# Calculated mean nearest-neighbour distance, work function and surface energy of films with (100) faces

This table holds mean nearest-neighbour distance, work function and surface energy of 10 films with (100) faces, all worked out by calculation in SIESTA 5.4.2 with WC.

| crystal | crystal structure | film | mean nearest-neighbour distance (Å) | work function (eV) | surface energy (J/m²) |
|---|---|---|---|---|---|
| La2Sb(100) | I4/mmm | 6.9 Å | 3.282 | 2.2 | 1.012 |
| NbW(100) | Cmmm | 8.0 Å | 2.678 | 3.3 | 3.651 |
| TiSi(100) | Cmmm | 10.9 Å | 2.614 | 3.7 | 1.831 |
| CaBe2Ge2(100) | P4/nmm | 7.9 Å | 2.439 | 3.9 | 1.210 |
| LaRhGe3(100) | I4mm | 8.8 Å | 2.585 | 4.0 | 1.146 |
| Al4CuPt(100) | I422 | 9.1 Å | 2.511 | 4.1 | 1.610 |
| Co2SiGe(100) | P2_1 | 8.9 Å | 2.322 | 4.5 | 1.786 |
| NiGe(100) | Pnma | 7.9 Å | 2.369 | 4.6 | 2.088 |
| PdPtSiGe(100) | Pmn2_1 | 5.4 Å | 2.426 | 4.6 | 1.575 |
| NiSi2P3(100) | Imm2 | 3.5 Å | 2.238 | 5.1 | 0.922 |

In this set, the surface energy does not follow the work function in any clear way. The lowest surface energy is that of NiSi2P3(100), 0.922 J/m². The highest is that of NbW(100), 3.651 J/m².